# Calculated band gaps for crystals with the cubic perovskite structure

The table below lists band gaps for 8 crystals with the cubic perovskite structure, calculated with LDA in Elk 10.4.9. Before the calculations, each structure was relaxed with PBE. Unlike the other columns, mean atomic mass follows from the formula alone. Band gaps from LDA are typically underestimated relative to measurement.

| crystal | mean atomic mass (u) | band gap (eV) |
|---|---|---|
| NaMgF3 | 20.9 | 5.64 |
| KMgF3 | 24.1 | 6.63 |
| YAlO3 | 32.8 | 2.76 |
| RbMgF3 | 33.4 | 6.62 |
| CsMgF3 | 42.8 | 6.38 |
| VPbO3 | 61.2 | 0.00 |
| PbSbO3 | 75.4 | 0.00 |
| HfPbO3 | 86.7 | 2.31 |

Band gap shows no steady trend down the group: NaMgF3 5.64 eV, KMgF3 6.63 eV, RbMgF3 6.62 eV, CsMgF3 6.38 eV. Mean atomic mass and band gap tend to move in opposite directions: where mean atomic mass is higher, band gap is usually smaller. The tendency does not hold for RbMgF3 and NaMgF3. With mean atomic mass values of 33.4 u and 20.9 u, the band gap of RbMgF3 is larger: 6.62 eV against 5.64 eV. CsMgF3 and YAlO3 also break the tendency. CsMgF3 has the higher mean atomic mass of the two, 42.8 u against 32.8 u, but its band gap of 6.38 eV is larger than the 2.76 eV of YAlO3. Mean band gap is 1.27 eV for the 4 crystals that contain oxygen and 6.32 eV for the rest. A similar mean atomic mass does not mean a similar band gap: YAlO3 and RbMgF3 have 32.8 u and 33.4 u, but 2.76 eV and 6.62 eV.